Below are calculated values for 7 crystals that contain aluminium. The table gives the effective electron mass and band gap, computed with revPBE in SIESTA. These calculations start from structures relaxed with a different method, PBEsol. The formula alone gives the mean atomic mass. No calculation was needed for it.

| crystal | structure | electron mass (mₑ) | band gap (eV) | mean atomic mass (u) |
|---|---|---|---|---|
| AlIn2N3 | P-3m1 | 0.2 | 1.2 | 49.77 |
| YSc2AlN4 | I-4m2 | 0.2 | 0.4 | 32.73 |
| LuAl2BiO6 | P4/mmm | 0.3 | 2.5 | 53.39 |
| Lu2YAlO6 | I4/m | 0.4 | 3.1 | 56.18 |
| LuYAl2O6 | P4/mmm | 0.5 | 3.1 | 41.38 |
| Sc3AlIn2N6 | C2/m | 0.5 | 1.2 | 39.63 |
| VAlC2 | P6_3mc | 0.6 | 0.6 | 25.49 |

The 3 crystals that contain oxygen have a mean band gap of 2.9 eV. The others have a mean of 0.8 eV. In general, a higher mean atomic mass goes with a larger band gap. LuAl2BiO6 and LuYAl2O6 go against this. LuAl2BiO6 has a higher mean atomic mass (53.39 u against 41.38 u), yet its band gap is smaller (2.5 eV against 3.1 eV). Measured band gaps are usually larger than those calculated with revPBE.